# Crystals of space group P-6 that contain nitrogen: lattice parameter a and shear modulus

Calculated values of lattice parameter a and shear modulus are given for 10 crystals of space group P-6 that contain nitrogen. All calculations were carried out in the unnamed code at the PBE level.

```json
[
  {"crystal": "Sr6AlGaN6", "a (Å)": 7.6310, "shear modulus (GPa)": 35.8},
  {"crystal": "Si3Ge3N8", "a (Å)": 7.8909, "shear modulus (GPa)": 97.5},
  {"crystal": "Ti3Si3N8", "a (Å)": 8.0803, "shear modulus (GPa)": 58.1},
  {"crystal": "Hf3Si3N8", "a (Å)": 8.3705, "shear modulus (GPa)": 44.0},
  {"crystal": "Zr3Si3N8", "a (Å)": 8.4054, "shear modulus (GPa)": 37.3},
  {"crystal": "Ge3Sn3N8", "a (Å)": 8.5155, "shear modulus (GPa)": 51.8},
  {"crystal": "Hf3Ge3N8", "a (Å)": 8.5952, "shear modulus (GPa)": 38.5},
  {"crystal": "Ti3Sn3N8", "a (Å)": 8.6397, "shear modulus (GPa)": 31.3},
  {"crystal": "Hf3Sn3N8", "a (Å)": 8.9333, "shear modulus (GPa)": 24.9},
  {"crystal": "Zr3Sn3N8", "a (Å)": 8.9629, "shear modulus (GPa)": 17.4}
]
```

Crystals with a larger lattice parameter a tend to have a lower shear modulus. Against this tendency, the shear modulus of Ge3Sn3N8 (51.8 GPa) is higher than that of Sr6AlGaN6 (35.8 GPa), even though the lattice parameter a of Ge3Sn3N8 (8.5155 Å) is larger than that of Sr6AlGaN6 (7.6310 Å). Of the crystals listed, 4 contain tin. Their mean lattice parameter a is 8.7629 Å, against 8.1622 Å for the remaining entries.